## Computed density of states near the Fermi level, work function, mean nearest-neighbour distance and surface energy of films that contain niobium

We calculate the density of states near the Fermi level, work function, mean nearest-neighbour distance and surface energy of 9 films that contain niobium with PBEsol, using VASP, and collect the results in the table below.

```
crystal,crystal structure,film,DOS within 0.2 eV of the Fermi level (states/eV per atom),work function (eV),mean nearest-neighbour distance (Å),surface energy (J/m²)
NbSb2(110),C2/m,13.4 Å,0.424,4.7,2.8192,1.3
NbGe2(001),I4/mmm,17.0 Å,0.319,4.2,2.6870,1.4
Hf2NbN3(001),Cmcm,4.5 Å,0.473,3.2,2.1642,1.6
Ta3Nb2C5(010),Immm,4.4 Å,0.328,3.4,2.1319,1.9
NbAl(010),Cmmm,12.9 Å,0.551,4.2,2.7696,1.9
HfNb2CN2(001),Immm,9.4 Å,0.365,3.2,2.1400,2.3
Ta2NbRu3(110),P4/mmm,8.6 Å,0.620,4.6,2.6148,2.5
NbSi2(0001),P6_222,10.9 Å,0.753,4.1,2.5725,2.5
ZrNbC2(11-20),R-3m,8.0 Å,0.294,3.6,2.1652,3.4
```

The 3 crystals that contain carbon have a mean work function of 3.4 eV, and the others have one of 4.2 eV. The mean nearest-neighbour distance and the work function tend to move together: where the mean nearest-neighbour distance is larger, the work function is usually larger too. Hf2NbN3(001) departs from this tendency. Its mean nearest-neighbour distance is larger than that of Ta3Nb2C5(010) (2.1642 Å against 2.1319 Å), but its work function is smaller (3.2 eV against 3.4 eV).